### Calculated values of mean nearest-neighbour distance and formation energy across crystals of three elements

Using WC as implemented in ABINIT, we computed the mean nearest-neighbour distance and formation energy of 10 crystals of three elements. The table below summarizes these values. No calculation is needed for the mean atomic mass, which follows from the formula of each crystal.

| crystal | structure | mean nearest-neighbour distance (Å) | formation energy (eV/atom) | mean atomic mass (u) |
|---|---|---|---|---|
| NbFeSb | half-Heusler | 2.5533 | -0.41 | 90.2 |
| Ba2MgO3 | P-3m1 | 2.5173 | -2.36 | 57.8 |
| VFeSb | half-Heusler | 2.4813 | -0.27 | 76.2 |
| CdZnS2 | P-4m2 | 2.3811 | -0.71 | 60.5 |
| CdZnS2 | R3m | 2.3703 | -0.70 | 60.5 |
| GaAlP2 | P3m1 | 2.3603 | -0.50 | 39.7 |
| GaBP2 | P3m1 | 2.0967 | -0.16 | 35.6 |
| GaIn3N4 | P3m1 | 2.0754 | -0.10 | 58.8 |
| ZrSiC2 | P6_3mc | 1.9698 | 0.01 | 35.8 |
| In3BN4 | P3m1 | 1.9332 | 0.15 | 51.4 |

Of all the entries, NbFeSb reaches the largest mean nearest-neighbour distance, 2.5533 Å, whereas In3BN4 shows the smallest, 1.9332 Å. The mean nearest-neighbour distance and the formation energy largely run against each other, so a larger mean nearest-neighbour distance mostly comes with a lower formation energy. The trend does not hold for NbFeSb and CdZnS2 (P-4m2). Although the mean nearest-neighbour distance of NbFeSb, 2.5533 Å, is larger than that of CdZnS2 (P-4m2), 2.3811 Å, its formation energy is higher, at -0.41 eV/atom against -0.71 eV/atom. The same kind of exception also appears for VFeSb and CdZnS2 (R3m), where the larger mean nearest-neighbour distance belongs to VFeSb (2.4813 Å against 2.3703 Å) and yet the formation energy of VFeSb is higher, at -0.27 eV/atom compared with -0.70 eV/atom for CdZnS2 (R3m).